Screening crystals of two elements by density of states near the Fermi level and minimum optical phonon frequency

Here we give the density of states near the Fermi level and minimum optical phonon frequency for 10 crystals of two elements. These are calculated values, obtained with PBEsol in Quantum ESPRESSO 7.5.

| crystal | structure | DOS within 0.2 eV of the Fermi level (states/eV per atom) | min. optical phonon at Γ (cm⁻¹) |
|---|---|---|---|
| FePt3 | Cu3Au type | 1.11 | 110.5 |
| ZrNi2 | cubic Laves | 1.02 | 99.7 |
| Sc2C | CdI2 type | 0.90 | 211.0 |
| VSe | WC type | 0.86 | 304.6 |
| TiAl3 | Cmmm | 0.54 | 95.2 |
| AlTc2 | I4/mmm | 0.54 | 269.5 |
| HgSe | P3_121 | 0.41 | 26.4 |
| Cu3Pd | Cu3Au type | 0.38 | 154.1 |
| CuAu3 | Cu3Au type | 0.32 | 88.0 |
| Ga2Au | antifluorite | 0.31 | 144.4 |

Across the table, the density of states near the Fermi level does not follow the minimum optical phonon frequency in any obvious way. FePt3 has the highest density of states near the Fermi level in the set, at 1.11 states/eV per atom, while the lowest density of states near the Fermi level belongs to Ga2Au, at 0.31 states/eV per atom.